## Band gap, electron affinity and ionisation energy of films with (11-20) faces

The table below holds band gap, electron affinity and ionisation energy for 17 films with (11-20) faces. All values were calculated with r2SCAN+rVV10 using VASP. Geometry from a prior relaxation with PBEsol.

```
crystal	crystal structure	film	band gap (eV)	electron affinity (eV)	ionisation energy (eV)
MgSnN2(11-20)	R3m	5.1 Å	0.362	4.8	5.14
GeSnTeSe(11-20)	R3m	6.3 Å	0.427	4.2	4.61
BaHfN2(11-20)	R3m	9.1 Å	0.608	2.4	2.97
GaInSb2(11-20)	P3m1	6.7 Å	0.644	4.5	5.11
Ga2AsN(11-20)	P3m1	5.4 Å	0.796	4.5	5.27
In2SbP(11-20)	P3m1	6.6 Å	0.859	4.4	5.23
KBiS2(11-20)	R-3m	6.1 Å	0.968	3.4	4.34
Pb5Te4Se(11-20)	R-3m	9.0 Å	1.080	3.8	4.91
AlIn2Sb2As(11-20)	P3m1	8.9 Å	1.124	3.9	5.06
CdPbTeSe(11-20)	R3m	8.5 Å	1.147	3.8	4.99
Ge2SnSe2S(11-20)	P3m1	4.0 Å	1.294	3.8	5.08
In3As2P(11-20)	P3m1	8.5 Å	1.319	3.9	5.26
Al3Ga2AsP4(11-20)	R3m	7.8 Å	1.492	4.3	5.78
Mg2PCl(11-20)	P-6m2	11.2 Å	1.988	3.1	5.12
YCuO2(11-20)	R-3m	7.0 Å	2.403	1.7	4.11
ScAlN2(11-20)	P3m1	10.0 Å	2.563	1.9	4.47
AlBN2(11-20)	–	9 Å, Al at the surface	3.088	2.3	5.34
```

Where the electron affinity is larger, the band gap is mostly smaller. Exception: Al3Ga2AsP4(11-20) has the larger electron affinity (4.3 eV vs 2.4 eV for BaHfN2(11-20)), but its band gap is larger (1.492 eV vs 0.608 eV). Another exception: the electron affinity of In3As2P(11-20) is larger than that of KBiS2(11-20) (3.9 eV vs. 3.4 eV), yet the band gap of In3As2P(11-20) is larger (1.319 eV vs. 0.968 eV).